# Computed band gaps of crystals that contain tin

Calculated here with PBEsol in FLEUR: band gaps of 7 crystals that contain tin, one row per crystal. Relaxation of the structures was done separately, with r2SCAN, ahead of these runs. The mean atomic mass is not a calculated result but follows directly from the formula.

```
crystal      structure  mean atomic mass (u)  band gap (eV)
Si7Sn            P-4m2                  39.4           0.19
HfSn3O8           Cmmm                  55.2           1.90
HfSnO4            Pnc2                  60.2           3.00
Ni2CuSn          F-43m                  74.9           0.00
Sc4Au4GeSn3      P-43m                 116.4           0.17
Ag5AuSn6         P-3m1                 120.7           0.00
NiAu2Sn        Heusler                 142.8           0.00
```

Among the 3 crystals that contain gold, the mean band gap comes to 0.06 eV, while the others have a mean of 1.27 eV. Sorting by mean atomic mass roughly reverses the order by band gap, with a higher mean atomic mass usually meaning a smaller band gap. Compared with Si7Sn, HfSnO4 has a higher mean atomic mass, 60.2 u against 39.4 u, and nevertheless a larger band gap, 3.00 eV against 0.19 eV.